The values in the following table, the electron affinity, ionisation energy and minimum direct gap of 14 films that contain phosphorus, were obtained from PBE+D3(BJ) calculations in GPAW 26.7.0. All structures had been relaxed with PBEsol before the properties were calculated with a different method.

<table>
<tr><th>crystal</th><th>crystal structure</th><th>film</th><th>electron affinity (eV)</th><th>ionisation energy (eV)</th><th>minimum direct gap (eV)</th></tr>
<tr><td>Ga2PN(11-20)</td><td>P3m1</td><td>3.5 Å</td><td>3.06</td><td>5.377</td><td>2.316</td></tr>
<tr><td>AlInAsP(11-20)</td><td>R3m</td><td>4.1 Å</td><td>3.48</td><td>5.429</td><td>2.058</td></tr>
<tr><td>Si15P2N18(0001)</td><td>–</td><td>7 Å, P at the surface</td><td>4.30</td><td>5.804</td><td>1.775</td></tr>
<tr><td>AlInP2(11-20)</td><td>R3m</td><td>8.0 Å</td><td>3.98</td><td>5.454</td><td>1.759</td></tr>
<tr><td>AlIn2P3(010)</td><td>Imm2</td><td>12.2 Å</td><td>3.87</td><td>5.212</td><td>1.663</td></tr>
<tr><td>Al4AsP3(010)</td><td>Cm</td><td>7.8 Å</td><td>4.37</td><td>5.668</td><td>1.519</td></tr>
<tr><td>BP(10-10)</td><td>wurtzite</td><td>16.5 Å</td><td>4.46</td><td>4.888</td><td>1.365</td></tr>
<tr><td>GaIn2P3(100)</td><td>I-4m2</td><td>8.1 Å</td><td>4.00</td><td>5.196</td><td>1.343</td></tr>
<tr><td>AlGa4InAs2P4(010)</td><td>Cm</td><td>17.8 Å</td><td>4.35</td><td>5.177</td><td>1.233</td></tr>
<tr><td>Al2PN(11-20)</td><td>R3m</td><td>8.6 Å</td><td>4.29</td><td>4.972</td><td>0.976</td></tr>
<tr><td>CdSiP2(11-20)</td><td>R3m</td><td>7.8 Å</td><td>4.62</td><td>5.145</td><td>0.724</td></tr>
<tr><td>GaInP2(11-20)</td><td>R3m</td><td>6.0 Å</td><td>4.71</td><td>5.244</td><td>0.698</td></tr>
<tr><td>AlGa2P2N(11-20)</td><td>P3m1</td><td>5.5 Å</td><td>4.68</td><td>5.279</td><td>0.674</td></tr>
<tr><td>AlGa2As2P(11-20)</td><td>P3m1</td><td>5.9 Å</td><td>4.93</td><td>5.237</td><td>0.526</td></tr>
</table>

Crystals with a larger minimum direct gap tend to have a smaller electron affinity. One exception is Al4AsP3(010), which has a larger minimum direct gap than Al2PN(11-20) (1.519 eV against 0.976 eV) but a larger electron affinity (4.37 eV against 4.29 eV). Si15P2N18(0001) and AlIn2P3(010) also go against the tendency. With 1.775 eV for Si15P2N18(0001) and 1.663 eV for AlIn2P3(010), Si15P2N18(0001) has the larger minimum direct gap, and yet its electron affinity of 4.30 eV is larger than that of AlIn2P3(010) at 3.87 eV.